### Crystals that contain selenium, minimum direct gaps from calculation

Calculations with r2SCANh in VASP 6.6.1 give the minimum direct gaps of the 7 crystals that contain selenium shown in the table. The crystal structures were relaxed beforehand with r2SCAN. The mean atomic mass is not a calculated result but follows from the chemical formula.

\begin{tabular}{lrrr}
\hline
crystal & structure & mean atomic mass (u) & minimum direct gap (eV) \\
\hline
Hg2SeS & P3m1 & 128.05 & 0.196 \\
Nb2Pd3Se8 & Pbam & 87.45 & 1.224 \\
TlBiSe2 & I4/mcm & 142.83 & 1.247 \\
In2SeS2 & Imm2 & 74.55 & 1.304 \\
Ga2SeS2 & Imm2 & 56.51 & 1.861 \\
Al2SeS2 & Imm2 & 39.41 & 2.229 \\
Zn3Cd2Se2S3 & R3m & 67.51 & 2.339 \\
\hline
\end{tabular}

Hg2SeS has the smallest minimum direct gap (0.196 eV), and Zn3Cd2Se2S3 the largest (2.339 eV). The mean atomic mass broadly runs against the minimum direct gap: crystals whose minimum direct gap is larger mostly have a lower mean atomic mass. TlBiSe2 departs from this: its minimum direct gap is larger than that of Hg2SeS (1.247 eV against 0.196 eV), yet its mean atomic mass is higher (142.83 u against 128.05 u).